# Layer spacing, electron affinity, ionisation energy and mean nearest-neighbour distance of sheets that contain selenium

Using the unnamed code and PBE+D3(BJ), the layer spacing, electron affinity, ionisation energy and mean nearest-neighbour distance were calculated for 12 sheets that contain selenium, as listed in the table below.

| crystal | form | layer spacing (Å) | electron affinity (eV) | ionisation energy (eV) | mean nearest-neighbour distance (Å) |
|---|---|---|---|---|---|
| WMoSe4 | 3 layers | 6.3925 | 3.917 | 4.907 | 2.530 |
| MoSe2 | 4 layers | 6.3752 | 4.072 | 4.929 | 2.527 |
| WMoSe2S2 | 3 layers | 6.1750 | 4.065 | 5.018 | 2.445 |
| AgBiP2Se6 | 4 layers | 6.5696 | 4.135 | 5.411 | 2.337 |
| HfSe2 | 4 layers | 6.0818 | 5.075 | 5.432 | 2.690 |
| ZrHf2Se6 | 4 layers | 6.0721 | 5.162 | 5.442 | 2.672 |
| Hf3Se5S | 3 layers | 6.0577 | 5.062 | 5.504 | 2.623 |
| HfSeS | 2 layers | 5.9546 | 5.051 | 5.697 | 2.586 |
| ZrSeS | 2 layers | 5.9499 | 5.343 | 5.737 | 2.601 |
| ZnCd3Se4 | 5 layers | 4.7198 | 4.817 | 5.752 | 2.621 |
| GeSn2Se6 | 2 layers | 6.0027 | 5.440 | 5.793 | 2.621 |
| Hf3SeS5 | 2 layers | 5.8630 | 5.151 | 6.021 | 2.549 |

Of all the crystals listed, Hf3SeS5 comes out with the highest ionisation energy (6.021 eV), while WMoSe4 has the lowest (4.907 eV). The ionisation energy mostly falls as the layer spacing rises. It does not hold for AgBiP2Se6 and MoSe2. Here the crystal with the larger layer spacing, AgBiP2Se6 (6.5696 Å against 6.3752 Å), is also the one whose ionisation energy is higher (5.411 eV against 4.929 eV). On average, the ionisation energy comes to 4.951 eV for the 3 crystals that contain molybdenum and to 5.643 eV for the remaining ones.